Calculated surface energy and mean nearest-neighbour distance for films with (001) faces

The table below lists the surface energy and mean nearest-neighbour distance of 9 films with (001) faces, all calculated with PET-OMAD-S in UPET 0.3.1.

```json
[
  {"crystal": "V2Cl(001)", "crystal structure": "C222", "film": "23.0 Å", "surface energy (J/m²)": 4.0, "mean nearest-neighbour distance (Å)": 2.354},
  {"crystal": "Tc(001)", "crystal structure": "fcc", "film": "15.5 Å", "surface energy (J/m²)": 3.3, "mean nearest-neighbour distance (Å)": 2.642},
  {"crystal": "HfSi(001)", "crystal structure": "Pnma", "film": "7.9 Å", "surface energy (J/m²)": 2.3, "mean nearest-neighbour distance (Å)": 2.541},
  {"crystal": "TaSi2(001)", "crystal structure": "I4/mmm", "film": "8.2 Å", "surface energy (J/m²)": 2.2, "mean nearest-neighbour distance (Å)": 2.581},
  {"crystal": "HfN(001)", "crystal structure": "rock salt", "film": "6.8 Å", "surface energy (J/m²)": 1.4, "mean nearest-neighbour distance (Å)": 2.199},
  {"crystal": "Sc4InN5(001)", "crystal structure": "I4/m", "film": "4.5 Å", "surface energy (J/m²)": 1.1, "mean nearest-neighbour distance (Å)": 2.154},
  {"crystal": "ZnWO4(001)", "crystal structure": "P2/c", "film": "9.8 Å", "surface energy (J/m²)": 1.0, "mean nearest-neighbour distance (Å)": 1.836},
  {"crystal": "Ba2SnO4(001)", "crystal structure": "I4/mmm", "film": "6.6 Å", "surface energy (J/m²)": 0.5, "mean nearest-neighbour distance (Å)": 2.279},
  {"crystal": "NiO(001)", "crystal structure": "rock salt", "film": "6.1 Å", "surface energy (J/m²)": 0.5, "mean nearest-neighbour distance (Å)": 1.985}
]
```

Now compare surface energy with mean nearest-neighbour distance. On the whole, the crystals with a higher surface energy are also the ones whose mean nearest-neighbour distance is larger. An exception appears with V2Cl(001) and TaSi2(001). Although V2Cl(001) has the higher surface energy (4.0 J/m² against 2.2 J/m²), its mean nearest-neighbour distance of 2.354 Å is smaller than the 2.581 Å of TaSi2(001). The mean surface energy is 0.7 J/m² for the 3 crystals that contain oxygen and 2.4 J/m² for those that do not.